### Entropy at 298 K and Poisson's ratio of crystals that contain boron

Each row is one of 7 crystals that contain boron. The entropy at 298 K and Poisson's ratio come from calculations with PET-OMAD-S. The program was UPET.

| crystal | structure | entropy at 298 K (J/(K·mol of atoms)) | Poisson's ratio |
|---|---|---|---|
| NiB | Pnma | 17 | 0.320 |
| NiB | Cmcm | 17 | 0.319 |
| Al2BSb3 | P3m1 | 30 | 0.285 |
| GaBP2 | P3m1 | 20 | 0.250 |
| AlB3P4 | P-43m | 14 | 0.229 |
| AlB3N4 | P-43m | 6 | 0.200 |
| Sc6InSnB2 | Fm-3m | 29 | 0.198 |

NiB (Pnma) has the highest Poisson's ratio in the table, at 0.320. Sc6InSnB2 has the lowest Poisson's ratio, at 0.198. Knowing the Poisson's ratio of a crystal here does not help to guess its entropy at 298 K. AlB3N4 and Sc6InSnB2 have almost the same Poisson's ratio: 0.200 and 0.198. Their entropy at 298 K differs clearly, 6 J/(K·mol of atoms) against 29 J/(K·mol of atoms).